The table below lists the volume per atom, transverse speed of sound and density of 11 crystals with the rock-salt structure. All values were calculated with MS2 in VASP 6.6.1.

```
crystal  volume per atom (Å³)  transverse speed of sound (km/s)  density (g/cm³)
ScN                     11.38                              6.35              4.3
TiN                      9.49                              6.13              5.4
SnSb                    27.99                              2.03              7.1
GaN                      9.30                              4.58              7.5
PbS                     26.03                              2.08              7.6
PbSe                    28.89                              1.91              8.2
InN                     12.49                              3.39              8.6
HfC                     12.27                              3.93             12.9
HfN                     11.36                              3.43             14.1
TaC                     11.00                              3.94             14.6
TaN                     10.54                              2.75             15.4
```

By and large, the volume per atom and the transverse speed of sound move in opposite directions here: where the volume per atom is larger, the transverse speed of sound is usually lower. ScN runs against this trend. Its volume per atom is larger than that of TaN (11.38 Å³ against 10.54 Å³), yet its transverse speed of sound is higher (6.35 km/s against 2.75 km/s). Although the volume per atom of ScN (11.38 Å³) nearly matches that of HfN (11.36 Å³), the transverse speed of sound of ScN is 6.35 km/s, well away from the 3.43 km/s of HfN. Averaged over the 6 crystals that contain nitrogen, the transverse speed of sound is 4.44 km/s, compared with 2.78 km/s for the rest. The highest transverse speed of sound in the table belongs to ScN, at 6.35 km/s. At the other end, PbSe has the lowest transverse speed of sound, at 1.91 km/s.